Using UPET at the PET-OMat-S level, we calculated the outward shift of the neighbours, maximum shift of a host atom and defect formation energy of 12 nitrogen vacancies in crystals that contain nitrogen. The values are listed below.

```
crystal     crystal structure                                                                 defect  mean outward shift of neighbours (Å)  max. shift of a host atom (Å)  defect formation energy (eV)
Al7GaN8                    Pm                              N vacancy (site 1 of 8), cell of 31 atoms                                -0.002                           0.02                         4.652
Hf4N3                  I4/mmm                              N vacancy (site 1 of 2), cell of 34 atoms                                 0.047                           0.07                        -0.100
Al2GaN3                 P-3m1                    N vacancy (next to 3 Al and 3 Ga), cell of 23 atoms                                -0.011                           0.07                         3.372
Ta3Nb2VN6                  P3               N vacancy (next to 1 Nb, 3 Ta and 1 V), cell of 35 atoms                                -0.005                           0.07                         2.562
NbMo3CN3                 P3m1                              N vacancy (site 1 of 3), cell of 31 atoms                                 0.016                           0.07                         1.488
TiMoN2                   P3m1                              N vacancy (site 4 of 4), cell of 31 atoms                                 0.056                           0.08                         3.063
ZrMoN2                  P-6m2  N vacancy, −0.5% biaxial strain in the (0001) plane, cell of 35 atoms                                -0.013                           0.08                         0.832
NaSi2N3                Cmc2_1                              N vacancy (3-fold site), cell of 35 atoms                                -0.016                           0.08                         4.786
YSc3InN5                   Cm                     N vacancy (next to 4 Sc and 2 Y), cell of 29 atoms                                 0.074                           0.11                         3.793
In8As5N3                I-4m2                              N vacancy (site 1 of 2), cell of 31 atoms                                 0.068                           0.16                         0.211
ZrSi2Ge3N8               R-3m                             N vacancy (next to 1 Si), cell of 27 atoms                                 0.070                           0.34                         1.661
AlB4P2N3                   Cm                              N vacancy (site 2 of 3), cell of 29 atoms                                 0.268                           1.32                         4.201
```

The defect formation energy and the outward shift of the neighbours do not appear to be related in any clear way for these crystals.

We treat the defects as neutral and give their energies for exchange of atoms with the pure elements.